### Calculated shear modulus, formation energy and volume per atom for crystals of space group P4/mmm that contain tin

The table below covers 9 crystals of space group P4/mmm that contain tin. The shear modulus, formation energy and volume per atom in it were calculated with PBE, using VASP. Unlike the other values, the mean atomic mass doesn't come from a calculation. The formula fixes it.

| crystal | shear modulus (GPa) | formation energy (eV/atom) | mean atomic mass (u) | volume per atom (Å³) |
|---|---|---|---|---|
| TiSnPb2O6 | 83 | −1.82 | 68 | 13.3 |
| Ba2ZrSnO6 | 90 | −2.75 | 58 | 14.9 |
| CaSnSO2 | 56 | −1.53 | 45 | 17.1 |
| MgSnS2 | 34 | −0.80 | 52 | 21.8 |
| LaPt2Sn | 22 | −0.74 | 162 | 21.9 |
| AlSnAsSe | 36 | −0.21 | 75 | 23.0 |
| MgSnSe2 | 30 | −0.75 | 75 | 24.8 |
| LaSn2Pb | 24 | −0.53 | 146 | 28.9 |
| MgSnTe2 | 26 | −0.51 | 100 | 30.0 |

A crystal with a higher shear modulus here usually has a lower mean atomic mass, though it isn't a strict rule. Not every crystal fits, though. TiSnPb2O6 has a shear modulus of 83 GPa against 34 GPa for MgSnS2, but its mean atomic mass, at 68 u, is higher than the 52 u of MgSnS2. Among these crystals, Ba2ZrSnO6 has the highest shear modulus, 90 GPa, while LaPt2Sn has the lowest, 22 GPa.